## Table of elastic constant C33, elastic constant C12 and longitudinal speed of sound for crystals that contain germanium

This table holds calculated elastic constant C33, elastic constant C12 and longitudinal speed of sound for 17 crystals that contain germanium. The method is SevenNet-l3i5, the program SevenNet. The mean atomic mass needs no calculation beyond the formula.

```
crystal         structure  mean atomic mass (u)  C33 (GPa)  C12 (GPa)  longitudinal speed of sound (km/s)
GeSnPbC              P3m1                 102.6      76.49         44                                 3.0
Si3Ge5Sn2           I-4m2                  68.5      90.64         45                                 4.7
GeO2               P3_221                  34.9      96.80         21                                 4.3
Si3Ge2Sn             P3m1                  58.0     112.63         48                                 5.2
LaAlGe             I4_1md                  79.5     131.45         54                                 4.7
Zr6NiGe2            P-62m                  83.5     138.63        108                                 5.0
LaIrGe             I4_1md                 134.6     158.61         83                                 3.7
HfGe2SnO8             I-4                  47.5     238.17        169                                 6.2
Ti3Co3Si2Ge         P-62m                  49.9     247.73        108                                 6.2
TaNb3Ge4Sn2Sb2       I4mm                 102.6     248.11         74                                 4.9
Co3IrSi3Ge             R3                  65.7     284.53        106                                 5.1
Ir8Si7Ge               R3                 112.9     287.52        229                                 4.6
Al2Pt9Ge            P-3m1                 156.9     304.26        173                                 4.2
Mo2GeC              P-6m2                  69.1     347.07        143                                 5.7
TiCo6SiGe5           P6mm                  61.0     368.72        126                                 5.8
LuNbGe2O8           I-4m2                  45.1     414.48         80                                 6.8
GeSnO4            P-42_1m                  42.6     434.52        133                                 7.1
```

At 434.52 GPa, the elastic constant C33 of GeSnO4 is the highest in the table. At 76.49 GPa, that of GeSnPbC is the lowest. As a rule, where the elastic constant C33 is higher, the elastic constant C12 is higher too. Against this tendency, LuNbGe2O8 has a higher elastic constant C33 than HfGe2SnO8 (414.48 GPa against 238.17 GPa) and yet a lower elastic constant C12 (80 GPa against 169 GPa). The elastic constant C33 hardly differs between Co3IrSi3Ge (284.53 GPa) and Ir8Si7Ge (287.52 GPa), while the elastic constant C12 does (106 GPa against 229 GPa).

Whether each of these crystals can actually be made is not shown by such calculations, and some are known only on paper.